Reflectance at 589 nm and maximum zone-centre phonon frequency without LO shift in crystals that contain indium

The table below lists the reflectance at 589 nm and maximum zone-centre phonon frequency without LO shift of 8 crystals that contain indium, all calculated with PBEsol in GPAW.

| crystal | structure | reflectance at 589 nm (%) | max. phonon at Γ, no LO shift (cm⁻¹) |
|---|---|---|---|
| In2O3 | R-3c | 17.25 | 585.83 |
| Li2GaInS4 | I-42m | 20.24 | 389.63 |
| GaInS3 | Cc | 24.03 | 393.39 |
| GaInAu2S4 | I-42m | 26.40 | 336.90 |
| CuInS2 | P-4m2 | 26.68 | 305.24 |
| InCuSe2 | P-4m2 | 28.50 | 208.02 |
| GaInSbAs | Pmm2 | 40.30 | 226.66 |
| InTe | rock salt | 53.03 | 90.21 |

A higher reflectance at 589 nm usually goes together with a lower maximum zone-centre phonon frequency without LO shift in this table. A case that does not fit is that of GaInS3 and Li2GaInS4. The reflectance at 589 nm is 24.03 % for GaInS3 and 20.24 % for Li2GaInS4, and the maximum zone-centre phonon frequency without LO shift is 393.39 cm⁻¹ and 389.63 cm⁻¹, so the crystal with the higher reflectance at 589 nm here has the higher maximum zone-centre phonon frequency without LO shift. Of all the entries, In2O3 shows the lowest reflectance at 589 nm and InTe the highest, with values of 17.25 % and 53.03 % respectively. The mean reflectance at 589 nm is 24.34 % among the 4 crystals that contain sulfur and 34.77 % among those that do not.